# Longitudinal speed of sound, shear modulus and effective hole mass in crystals of 5 elements, computed values

Each row is one of 13 crystals of 5 elements. The columns give the longitudinal speed of sound, shear modulus and effective hole mass. These are calculated values (PBEsol, the unnamed code).

| crystal | structure | longitudinal speed of sound (km/s) | shear modulus (GPa) | hole mass (mₑ) |
|---|---|---|---|---|
| TiZn3NiSiO8 | R3m | 7.15 | 64 | 1.852 |
| Al2Ga3InAsN5 | P3 | 6.88 | 81 | 0.693 |
| Al2GaIn2B3P8 | Pm | 6.83 | 56 | 0.261 |
| Li2ZnSiSe2S2 | C2 | 4.59 | 19 | 1.102 |
| AlGaIn2As3P | Cm | 4.77 | 35 | 0.093 |
| BaTaAlPbO6 | F-43m | 6.00 | 101 | 0.842 |
| Zn3In3As2PTe3 | Cm | 3.98 | 25 | 0.385 |
| ZnAg2SiSe2S2 | C2 | 4.26 | 20 | 0.983 |
| AlGaIn2As2P2 | Fmm2 | 5.00 | 36 | 0.131 |
| Al5InSbAs4P | Cm | 5.32 | 35 | 0.238 |
| LaTaSiGeO8 | I-4m2 | 6.83 | 74 | 1.196 |
| Li2YSbTe3Se | Pm | 3.37 | 20 | 0.293 |
| ZnAu2SiSe2S2 | C2 | 3.41 | 19 | 0.642 |

The mean shear modulus is 80 GPa for the 3 crystals that contain oxygen. It is 35 GPa for the remaining crystals. Compare the shear modulus and longitudinal speed of sound columns. Mostly, where the shear modulus is higher, the longitudinal speed of sound is higher too. Compare BaTaAlPbO6 (shear modulus 101 GPa, longitudinal speed of sound 6.00 km/s) with TiZn3NiSiO8 (shear modulus 64 GPa, longitudinal speed of sound 7.15 km/s). BaTaAlPbO6 has the higher shear modulus, yet the lower longitudinal speed of sound.